The table lists 7 crystals that contain sodium. For each crystal it gives the effective electron mass and band gap. All values were calculated with PBE in VASP 6.6.1.

```
crystal	structure	electron mass (mₑ)	band gap (eV)
Na2V3Cl8	R-3m	1.4	1.262
NaAg4Cl5	C2/m	0.3	1.362
KNaTaAsO6	F-43m	0.4	1.980
NaLaW2O8	I-4	1.8	4.051
Na2AlInSi4O12	C2	0.4	4.209
Na2LiC3N3O3	Cm	0.7	4.527
Na3PH6O7	R3	0.5	4.575
```

NaLaW2O8 has the largest effective electron mass in the table, at 1.8 mₑ. NaAg4Cl5 has the smallest, at 0.3 mₑ. In this table, the effective electron mass and the band gap show no clear relation.